PBE calculations with GPAW 26.7.0 were performed for 12 crystals with the cubic perovskite structure that contain oxygen, and the resulting elastic constant C12, Young's modulus and elastic constant C44 are given in the table.

| crystal | C12 (GPa) | Young's modulus (GPa) | C44 (GPa) |
|---|---|---|---|
| CaSiO3 | 150.11 | 363.6 | 198.7 |
| YAlO3 | 117.71 | 339.6 | 144.1 |
| SrGeO3 | 96.81 | 286.6 | 137.2 |
| SrTiO3 | 98.44 | 269.1 | 108.9 |
| BaTiO3 | 103.13 | 263.2 | 119.9 |
| SrHfO3 | 72.16 | 245.7 | 79.2 |
| BaTaO3 | 94.68 | 239.3 | 76.9 |
| SrZrO3 | 73.56 | 228.1 | 75.5 |
| AlInO3 | 135.04 | 212.9 | 92.4 |
| HfSnO3 | 85.93 | 210.0 | 62.3 |
| MgSnO3 | 84.81 | 185.4 | 53.7 |
| CrPbO3 | 167.18 | 136.2 | 100.4 |

The upper end of the Young's modulus range is occupied by CaSiO3 (363.6 GPa) and the lower end by CrPbO3 (136.2 GPa). As a general tendency, crystals whose elastic constant C44 is higher also have a higher Young's modulus. This tendency is not followed by CrPbO3 and SrZrO3. Although the elastic constant C44 of CrPbO3 is higher (100.4 GPa against 75.5 GPa), its Young's modulus of 136.2 GPa is lower than the 228.1 GPa of SrZrO3. The series SrTiO3 269.1 GPa, SrZrO3 228.1 GPa, SrHfO3 245.7 GPa shows no monotonic behaviour of the Young's modulus as one element is replaced by the next heavier member of its group.